Mean nearest-neighbour distance, band gap, ionisation energy and electron affinity in films with (11-20) faces that contain tellurium, calculated values

Below are 8 films with (11-20) faces that contain tellurium. The columns give their mean nearest-neighbour distance, band gap, ionisation energy and electron affinity. These values come from HSE06 calculations in the unnamed code.

| crystal | crystal structure | film | mean nearest-neighbour distance (Å) | band gap (eV) | ionisation energy (eV) | electron affinity (eV) |
|---|---|---|---|---|---|---|
| GaBiTeO6(11-20) | P312 | 5.2 Å | 1.882 | 3.809 | 8.130 | 4.321 |
| ZnTe(11-20) | P6_422 | 11.4 Å | 2.628 | 1.191 | 5.278 | 4.087 |
| MgTe(11-20) | NiAs type | 10.5 Å | 2.855 | 1.831 | 5.832 | 4.002 |
| ZnInAsTe(11-20) | R3m | 10.7 Å | 2.539 | 1.492 | 5.476 | 3.983 |
| Mg2CdHgTe4(11-20) | P3m1 | 6.9 Å | 2.757 | 2.550 | 5.930 | 3.379 |
| Pb5Te3Se2(11-20) | R-3m | 4.5 Å | 2.926 | 1.810 | 5.057 | 3.247 |
| Zn4CdTeSe4(11-20) | R3m | 4.1 Å | 2.429 | 3.233 | 6.332 | 3.099 |
| Sc6TeO12(11-20) | R-3 | 9.2 Å | 1.958 | 4.659 | 6.206 | 1.546 |

Pb5Te3Se2(11-20) has the largest mean nearest-neighbour distance in the table, at 2.926 Å. GaBiTeO6(11-20) has the smallest, at 1.882 Å. The ionisation energy mostly falls as the mean nearest-neighbour distance grows. A few crystals may break this pattern. An exception: MgTe(11-20) has a mean nearest-neighbour distance of 2.855 Å, above the 2.628 Å of ZnTe(11-20). Its ionisation energy, 5.832 eV, is higher than the 5.278 eV of ZnTe(11-20). Compare also Mg2CdHgTe4(11-20) with ZnInAsTe(11-20). The mean nearest-neighbour distance is larger for Mg2CdHgTe4(11-20), at 2.757 Å against 2.539 Å. The ionisation energy does not follow. For Mg2CdHgTe4(11-20) it is 5.930 eV, and for ZnInAsTe(11-20) it is 5.476 eV, so it is higher for Mg2CdHgTe4(11-20).